We ran PBE calculations in GPAW on 11 point defects in crystals that contain carbon and collected their maximum gap near the Fermi level and maximum atomic spin moment in the table below. The atomic positions and cell shapes used here were obtained earlier with PBEsol.

<table>
<tr><th>crystal</th><th>crystal structure</th><th>defect</th><th>max. gap near the Fermi level (eV)</th><th>max. spin moment of an atom (μB)</th></tr>
<tr><td>ScInCS</td><td>P3m1</td><td>C vacancy, cell of 35 atoms</td><td>0.5</td><td>0.0</td></tr>
<tr><td>Si4PbC5</td><td>I-4</td><td>Si vacancy, cell of 29 atoms</td><td>0.8</td><td>0.2</td></tr>
<tr><td>HfSiC2</td><td>P3m1</td><td>Sb-doped, cell of 32 atoms</td><td>0.8</td><td>0.1</td></tr>
<tr><td>C</td><td>P6_3/mmc</td><td>C interstitial, cell of 49 atoms</td><td>0.9</td><td>0.3</td></tr>
<tr><td>Si2CN4</td><td>Aea2</td><td>N-on-C antisite, cell of 28 atoms</td><td>1.2</td><td>0.2</td></tr>
<tr><td>LiC</td><td>Immm</td><td>H interstitial, −1.2% biaxial strain in the (001) plane, cell of 33 atoms</td><td>2.2</td><td>0.1</td></tr>
<tr><td>Si2CO6</td><td>C2</td><td>25% Sb</td><td>3.0</td><td>0.2</td></tr>
<tr><td>MgH4C4O4</td><td>C2</td><td>H interstitial, cell of 27 atoms</td><td>3.7</td><td>0.2</td></tr>
<tr><td>ZnCO3</td><td>R-3c</td><td>Zn vacancy, cell of 39 atoms</td><td>3.9</td><td>0.1</td></tr>
<tr><td>SiCO4</td><td>C222_1</td><td>B-doped, cell of 24 atoms</td><td>6.5</td><td>0.1</td></tr>
<tr><td>CO2</td><td>P4_12_12</td><td>25% B</td><td>6.6</td><td>0.1</td></tr>
</table>

Plotting the maximum gap near the Fermi level against the maximum atomic spin moment for this set gives no clear pattern.